### Table of net spin moment per atom and formation energy for crystals of three elements

Below are PBE values of net spin moment per atom and formation energy for 12 crystals of three elements, all calculated with VASP.

| crystal | net moment per atom (μB) | formation energy (eV/atom) |
|---|---|---|
| Lu5Mn6Co13 (R-3m) | 0.99 | −0.082 |
| Mn2NiTe4 (spinel) | 0.86 | −0.206 |
| CoCu2Ag (Cmmm) | 0.38 | 0.258 |
| LaZnFe (Pm) | 0.37 | 0.030 |
| ZrMnAl (Amm2) | 0.29 | −0.352 |
| Cr3Ni3B2 (P2_1) | 0.27 | −0.158 |
| TaVFe (Amm2) | 0.20 | −0.217 |
| CaCo6As4 (P-6m2) | 0.04 | −0.388 |
| Ti5Mn2C3 (R-3m) | 0.00 | −0.445 |
| NiAsP3 (P-1) | 0.00 | −0.160 |
| LuCoB4 (Pbam) | 0.00 | −0.633 |
| Y5In4Co2 (Pbam) | 0.00 | −0.447 |

Crystals with a higher formation energy tend to have a larger net spin moment per atom as well. NiAsP3 runs against this trend: its formation energy is higher than that of ZrMnAl (−0.160 eV/atom against −0.352 eV/atom), yet its net spin moment per atom is smaller (0.00 μB against 0.29 μB). The comparison of CoCu2Ag with Lu5Mn6Co13 also runs against the tendency. CoCu2Ag has a higher formation energy, 0.258 eV/atom compared with −0.082 eV/atom, while its net spin moment per atom, 0.38 μB, is smaller than that of Lu5Mn6Co13, 0.99 μB.